The table lists the calculated maximum atomic spin moment and gap between filled and empty levels of 8 point defects in crystals that contain selenium, obtained at the r2SCAN+rVV10 level with the unnamed plane-wave code. All crystal structures had been relaxed beforehand using r2SCAN.

\begin{tabular}{lrrrr}
\hline
crystal & crystal structure & defect & max. spin moment of an atom (μB) & gap between filled and empty levels (eV) \\
\hline
GaInSe2 & – & Pb-doped, sheet, cell of 32 atoms & 0.1 & 0.6 \\
KFeSe2 & C2/c & Co-doped, cell of 32 atoms & 3.3 & 0.5 \\
InCuSe2 & I-42d & 12.5\% Fe & 2.9 & 0.0 \\
MgSe & wurtzite & Si-doped, cell of 72 atoms & 0.8 & 0.0 \\
Na2H6SeSO10 & P1 & Pb-doped, cell of 40 atoms & 0.2 & 1.5 \\
Cu2ZnSnSe4 & I-4 & 12.5\% Cr & 2.9 & 0.1 \\
Ag3SeNO3 & R3c & P-doped, cell of 32 atoms & 0.2 & 0.0 \\
Ga2Se3 & Cc & Cd-doped, cell of 50 atoms & 0.3 & 0.0 \\
\hline
\end{tabular}

Knowing the gap between filled and empty levels of a crystal here said little about its maximum atomic spin moment.